# Data brief: band gap, formation energy, density and mean nearest-neighbour distance of crystals of space group Cmm2 that contain oxygen

For each of 12 crystals of space group Cmm2 that contain oxygen, the table gives the band gap, formation energy, density and mean nearest-neighbour distance as calculated with PBE in VASP.

| crystal | band gap (eV) | formation energy (eV/atom) | density (g/cm³) | mean nearest-neighbour distance (Å) |
|---|---|---|---|---|
| ZrHfSi2O8 | 2.9 | -2.8933 | 6.061 | 1.8471 |
| Hf2SiSnO8 | 2.7 | -2.7362 | 7.656 | 1.9306 |
| ZrHf2SiO8 | 2.6 | -3.1776 | 7.245 | 1.9352 |
| TiGeSn2O8 | 1.7 | -1.9658 | 5.881 | 1.9690 |
| CrWO6 | 0.9 | -1.8001 | 5.055 | 1.7179 |
| TiNbW2O8 | 0.0 | -2.3229 | 7.721 | 1.9719 |
| Zr2Hf2H7O | 0.0 | -0.8477 | 8.284 | 2.0768 |
| Hf2NbSiO8 | 0.0 | -2.9567 | 7.445 | 1.9262 |
| TiTa2NbO8 | 0.0 | -2.7294 | 7.458 | 1.9899 |
| TiIr2RuO8 | 0.0 | -1.3872 | 8.421 | 1.9749 |
| Nb2WMoO8 | 0.0 | -2.2365 | 7.035 | 2.0080 |
| HfTiV2O8 | 0.0 | -2.7859 | 5.775 | 1.8969 |

The largest mean nearest-neighbour distance belongs to Zr2Hf2H7O and the smallest mean nearest-neighbour distance to CrWO6. The mean nearest-neighbour distance and the density broadly move together: crystals with a larger mean nearest-neighbour distance generally have a higher density. For Nb2WMoO8 and Hf2SiSnO8 the order is different: Nb2WMoO8 has the larger mean nearest-neighbour distance (2.0080 Å versus 1.9306 Å), while its density (7.035 g/cm³) is lower than that of Hf2SiSnO8 (7.656 g/cm³). Compare TiGeSn2O8 and TiNbW2O8: close in mean nearest-neighbour distance (1.9690 Å, 1.9719 Å), they are well apart in density (5.881 g/cm³, 7.721 g/cm³).

With PBE, calculated band gaps are generally underestimated relative to measurement.